### Maximum gap near the Fermi level and distance to the site's neighbours of point defects in crystals that contain sulfur

We used the unnamed code with r2SCAN to calculate the maximum gap near the Fermi level and distance to the site's neighbours of 8 point defects in crystals that contain sulfur. The table shows the values.

\begin{tabular}{lrrrr}
\hline
crystal & crystal structure & defect & max. gap near the Fermi level (eV) & mean distance to neighbours (Å) \\
\hline
Cd8Se3S5 & P3m1 & 12.5\% Al & 0.45 & 2.50 \\
ThS2 & Pnma & Sb-doped, cell of 24 atoms & 0.59 & 3.32 \\
CdS & rock salt & 3.7\% Lu & 0.85 & 2.70 \\
Zr3Hf2S10 & – & Cl-doped, sheet, cell of 30 atoms & 1.63 & 2.71 \\
ZnS & P6\_3mc & 25\% Sn & 0.54 & 2.80 \\
RbLaS2 & R-3m & P-doped, cell of 28 atoms & 1.60 & 2.99 \\
Pb2SeS & P4/mmm & Al-doped, cell of 32 atoms & 0.66 & 2.80 \\
Mg2ZnSe2S & Cmc2\_1 & Te-doped, cell of 48 atoms & 3.05 & 2.71 \\
\hline
\end{tabular}

The distance to the site's neighbours ranges from 2.50 Å for Cd8Se3S5 with 12.5% Al to 3.32 Å for Sb-doped ThS2. We find no clear link between the maximum gap near the Fermi level and the distance to the site's neighbours here. Crystals that contain selenium (3 of them) have a mean distance to the site's neighbours of 2.67 Å, compared with 2.90 Å for the others.